Crystals that contain yttrium: band gaps

This page gathers band gaps for 7 crystals that contain yttrium. None of these numbers are measured. They come from PW91 calculations run in SIESTA 5.4.2. Structure relaxation was done beforehand, using r2SCAN. Unlike the other columns, the mean atomic mass is taken from the formula and not from the calculations.

```
crystal           band gap (eV)  mean atomic mass (u)
LaYO3 (C2/m)              3.922                  55.2
LaLuYScO6 (R3)            4.063                  54.4
Ba2YCu3O7 (Pmmm)          0.000                  51.2
LuY2ScO6 (R3)             4.337                  49.4
YScInN3 (I4mm)            0.628                  48.5
Y2O3 (R-3c)               4.558                  45.2
YSc2Ga2N5 (Imm2)          0.812                  38.8
```

Among these crystals, Y2O3 has the largest band gap (4.558 eV) and Ba2YCu3O7 the smallest (0.000 eV). We do not see any clear link between mean atomic mass and band gap for these crystals.